For this exercise we calculated the densities of 9 crystals of space group P-62m with MACE-MPA-0, using MACE 0.3.16, and collected the results in the table. Mind that the mean atomic mass was not calculated in the same sense as the other columns: it is fixed by the chemical formula.

| crystal | density (g/cm³) | mean atomic mass (u) |
|---|---|---|
| Ta2NbN3 | 12.3 | 82.8 |
| NbMnGe | 8.2 | 73.5 |
| TiOsP | 10.7 | 89.7 |
| NiPdSi | 8.4 | 64.4 |
| Ge5C | 5.4 | 62.5 |
| ScRuP | 6.5 | 59.0 |
| Zr6Al2Co | 6.1 | 73.4 |
| FePdAs | 9.1 | 79.1 |
| Ni2Si | 7.3 | 48.5 |

- Crystals with a higher density mostly have a higher mean atomic mass as well, although this is a tendency rather than a strict rule.
- The tendency does not hold for Ni2Si and Ge5C. The density of Ni2Si is higher, 7.3 g/cm³ against 5.4 g/cm³, but its mean atomic mass, 48.5 u, is lower than that of Ge5C, 62.5 u.
- Ge5C ends up less dense than Ni2Si even with the heavier atoms. The volume per atom settles it: 19.222 Å³ for Ge5C against 11.009 Å³ for Ni2Si. Since density is just mean atomic mass divided by volume per atom, that difference in volume is the whole reason.